**Effective hole mass, density and minimum direct gap in a set of crystals that contain zirconium**

The unnamed code was used with PBEsol for all entries. The table holds effective hole mass, density and minimum direct gap. It covers 11 crystals that contain zirconium.

| crystal | structure | hole mass (mₑ) | density (g/cm³) | minimum direct gap (eV) |
|---|---|---|---|---|
| ZrSi3C4 | P3m1 | 0.21 | 3.96 | 0.50 |
| Zr2CdPbS6 | Pmm2 | 0.77 | 4.50 | 0.66 |
| Zr2CoAuSn2 | R3m | 0.51 | 9.23 | 0.96 |
| Zr2AuRhSn2 | R3m | 0.57 | 9.33 | 1.14 |
| Zr4SeO7 | Pmm2 | 0.87 | 5.71 | 1.16 |
| ZrSnO3 | P4mm | 0.50 | 6.02 | 2.04 |
| ZrTiPb2O6 | I4/m | 0.64 | 8.32 | 2.23 |
| CaZrAl2O6 | P4/mmm | 0.76 | 4.81 | 2.42 |
| La2ZrPbO6 | R-3 | 0.87 | 6.93 | 2.59 |
| CaZr2PbO6 | I-42m | 1.22 | 6.51 | 3.31 |
| SrZrO3 | P6_3/mmc | 1.58 | 5.15 | 3.36 |

The top value of the minimum direct gap belongs to SrZrO3: 3.36 eV. The bottom value belongs to ZrSi3C4: 0.50 eV. The effective hole mass tends to follow the minimum direct gap. Crystals whose minimum direct gap is larger mostly have an effective hole mass that is larger. Not every pair fits. ZrSnO3 has the larger minimum direct gap, 2.04 eV compared with 0.66 eV for Zr2CdPbS6. Its effective hole mass, 0.50 mₑ, is smaller than the 0.77 mₑ of Zr2CdPbS6. A further exception follows. For CaZrAl2O6, the minimum direct gap is 2.42 eV. For Zr4SeO7, it is 1.16 eV. So CaZrAl2O6 has the larger minimum direct gap. But the effective hole mass of CaZrAl2O6 is smaller, at 0.76 mₑ against 0.87 mₑ for Zr4SeO7.